For 6 crystals of four elements, the table gives the densities of states near the Fermi level as calculated with PW91+SOC in GPAW. The geometries come from an earlier relaxation with PBEsol. Mean atomic masses are obtained from the formulas, independently of any calculation.

```
crystal    structure  mean atomic mass (u)  DOS within 0.2 eV of the Fermi level (states/eV per atom)
ZrTaZnPd        P4mm                   111                                                        1.0
BaNa2IN       P4/mmm                    65                                                        0.3
BaNa2BrN      P4/mmm                    55                                                        0.3
Si3Ge3SnC       Amm2                    54                                                        0.2
BaNa2NCl      P4/mmm                    47                                                        0.3
Na2Mg2SeC       Pmm2                    31                                                        0.1
```

The density of states near the Fermi level ranges from 0.1 states/eV per atom for Na2Mg2SeC to 1.0 states/eV per atom for ZrTaZnPd. A higher mean atomic mass generally goes with a higher density of states near the Fermi level. Si3Ge3SnC and BaNa2NCl run against this tendency. Si3Ge3SnC has the higher mean atomic mass, 54 u against 47 u, but its density of states near the Fermi level, 0.2 states/eV per atom, is lower than the 0.3 states/eV per atom of BaNa2NCl.